**Computed mean nearest-neighbour distance, work function and density of states near the Fermi level for films that contain titanium**

Calculations with PBE in GPAW give the mean nearest-neighbour distance, work function and density of states near the Fermi level of 19 films that contain titanium, collected in the table.

| crystal | crystal structure | film | mean nearest-neighbour distance (Å) | work function (eV) | DOS within 0.2 eV of the Fermi level (states/eV per atom) |
|---|---|---|---|---|---|
| TiTa4(111) | – | 10 Å, Ti at the surface | 2.71 | 3.462 | 1.41 |
| TiAg(100) | P4/nmm | 10.2 Å | 2.80 | 3.620 | 0.82 |
| TiTaSi2(010) | Cmmm | 11.4 Å | 2.59 | 3.869 | 0.61 |
| TiS(11-20) | WC type | 4.9 Å | 2.44 | 3.882 | 1.04 |
| TiTa4WC6(010) | C2/m | 9.4 Å | 2.14 | 3.913 | 0.39 |
| TiSi2(001) | Fddd | 4.3 Å | 2.49 | 3.944 | 0.78 |
| TiAl(110) | P4/mmm | 8.0 Å | 2.79 | 4.050 | 1.11 |
| Ti2Al5Ni7(110) | – | 14 Å, Ti at the surface | 2.49 | 4.109 | 0.55 |
| TiAl6Mo(010) | C2/m | 3.8 Å | 2.62 | 4.232 | 1.11 |
| TiMoSi2(100) | – | 8 Å, Ti at the surface | 2.45 | 4.291 | 0.74 |
| TiPt(100) | – | 9 Å, Pt at the surface | 2.68 | 4.314 | 1.25 |
| TiTa2C3(10-10) | P-3m1 | 10.9 Å | 2.09 | 4.317 | 0.31 |
| TiNiSi4(11-20) | R-3m | 3.7 Å | 2.32 | 4.332 | 0.52 |
| TiMoSi2Ge2(100) | C2 | 8.4 Å | 2.56 | 4.355 | 0.55 |
| Ti3Al2Ga(001) | – | 14 Å, Al at the surface | 2.78 | 4.371 | 1.09 |
| TiFe2Mo(110) | P4/mmm | 8.3 Å | 2.50 | 4.416 | 1.15 |
| TiPdSi2(010) | Pmn2_1 | 11.8 Å | 2.52 | 4.585 | 0.62 |
| TiSiGe(001) | P2/c | 6.1 Å | 2.52 | 4.623 | 0.71 |
| Ti2Mo(111) | – | 14 Å, Mo at the surface | 2.85 | 4.786 | 1.57 |

With 1.57 states/eV per atom, Ti2Mo(111) shows the highest density of states near the Fermi level. TiTa2C3(10-10) shows the lowest, with 0.31 states/eV per atom. In most cases, the mean nearest-neighbour distance is larger where the density of states near the Fermi level is higher. Compared with TiMoSi2Ge2(100), TiS(11-20) has a higher density of states near the Fermi level, 1.04 states/eV per atom against 0.55 states/eV per atom, and nevertheless a smaller mean nearest-neighbour distance, 2.44 Å against 2.56 Å. The 7 crystals that contain silicon have a mean density of states near the Fermi level of 0.65 states/eV per atom, the others one of 0.98 states/eV per atom.